Calculations with PBE in the unnamed plane-wave code yield the volume per atom and density of 13 crystals that contain gallium, which the table collects.

| crystal | volume per atom (Å³) | density (g/cm³) |
|---|---|---|
| Ga2S5 (P-3m1) | 33.3 | 2.14 |
| ScGa3P2 (P4/mmm) | 23.2 | 3.78 |
| Ga2H3 (Pm-3m) | 11.0 | 4.29 |
| Ga3SbN2 (P6/mmm) | 27.7 | 3.58 |
| Ga3Se (I4/mmm) | 21.0 | 5.71 |
| ZrGa2S2 (P4mm) | 22.5 | 4.34 |
| Ga3I2 (P-6m2) | 45.6 | 3.38 |
| GaS5 (P4mm) | 39.5 | 1.61 |
| Ga3As (P6/mmm) | 25.6 | 4.60 |
| Ga4O (P6/mmm) | 18.9 | 5.19 |
| GaSi2S2 (P4_2/mnm) | 30.7 | 2.05 |
| Al2Ga (P6/mmm) | 18.3 | 3.74 |
| GaAs (Imm2) | 19.4 | 6.20 |

Crystals with a larger volume per atom tend to have a lower density, though not without exception. Ga3Se and Ga2H3 go against this tendency: Ga3Se has the larger volume per atom of the two (21.0 Å³ against 11.0 Å³), yet its density, 5.71 g/cm³, is higher than that of Ga2H3, 4.29 g/cm³. That Ga3Se is denser than Ga2H3 although its atoms take up more room is explained by mass alone. Its atoms weigh 72.0 u on average, those of Ga2H3 only 28.5 u.